For 8 crystals of space group P3m1, the density of states near the Fermi level, density and volume per atom were calculated at the PBEsol level in VASP. The results are tabulated below. The mean atomic mass was not a result of the calculations. It followed from the chemical formula.

| crystal | DOS within 0.2 eV of the Fermi level (states/eV per atom) | mean atomic mass (u) | density (g/cm³) | volume per atom (Å³) |
|---|---|---|---|---|
| MnHgTeSe | 0.199 | 116 | 6.6 | 29.10 |
| Co2Ni3Pd | 1.225 | 67 | 9.9 | 11.23 |
| CoPt2W2Si4 | 0.500 | 103 | 11.0 | 15.61 |
| GaIn2AsN2 | 0.226 | 67 | 6.4 | 17.48 |
| Ru3Mo2 | 0.905 | 99 | 11.6 | 14.15 |
| TaVWC3 | 0.478 | 75 | 12.5 | 10.03 |
| Mn2PdSe2S | 0.348 | 68 | 6.6 | 17.08 |
| AlBSbAs | 0.265 | 59 | 4.8 | 20.48 |

In most cases, the crystals with the higher density of states near the Fermi level showed the smaller volume per atom. Ru3Mo2 and TaVWC3 went against this trend. Ru3Mo2 had the higher density of states near the Fermi level of the two (0.905 states/eV per atom against 0.478 states/eV per atom), yet its volume per atom was larger: 14.15 Å³ against 10.03 Å³. The upper end of the volume per atom range was 29.10 Å³, for MnHgTeSe. The lower end was 10.03 Å³, for TaVWC3.